Point defects in crystals that contain tantalum: maximum shift of a host atom, defect formation energy and outward shift of the neighbours

Using UPET and PET-OMat-S, we calculated the maximum shift of a host atom, defect formation energy and outward shift of the neighbours of 8 point defects in crystals that contain tantalum, and the table that follows lists them for each crystal.

| crystal | crystal structure | defect | max. shift of a host atom (Å) | defect formation energy (eV) | mean outward shift of neighbours (Å) |
|---|---|---|---|---|---|
| TiTaAl12Mo2 | I4/mmm | Ta-on-Mo antisite, cell of 32 atoms | 0.0 | -0.157 | 0.01 |
| Zr3TaC4 | R-3m | Zr-on-Ta antisite, cell of 32 atoms | 0.0 | -0.406 | 0.05 |
| Ta2Nb4C3 | Cm | Nb vacancy (site 3 of 4), cell of 26 atoms | 0.1 | 4.278 | 0.07 |
| Ta | bcc | Ta vacancy, cell of 31 atoms | 0.1 | 2.620 | -0.12 |
| Ta5Si3 | P6_3/mcm | Ta vacancy (8-fold site), cell of 31 atoms | 0.1 | 1.345 | -0.12 |
| Ta3Si5Ge | C2 | Ta vacancy (10-fold site), cell of 26 atoms | 0.1 | 3.253 | -0.05 |
| Ta2NbSi6 | C222 | Ta vacancy, cell of 35 atoms | 0.2 | 3.817 | -0.08 |
| YTaO4 | P2_1 | Y vacancy, cell of 23 atoms | 0.9 | 12.120 | 0.19 |

The defect formation energy ranges from -0.406 eV for the Zr-on-Ta antisite in Zr3TaC4 up to 12.120 eV for the Y vacancy in YTaO4. As a rule, though not without exceptions, the crystals whose maximum shift of a host atom is larger are also those whose defect formation energy is higher. Contrary to this tendency, the Ta vacancy in Ta2NbSi6 has a larger maximum shift of a host atom than the Nb vacancy in Ta2Nb4C3 (0.2 Å against 0.1 Å), while its defect formation energy is lower (3.817 eV against 4.278 eV). The defect energies are for neutral defects, with atoms exchanged with the pure elements.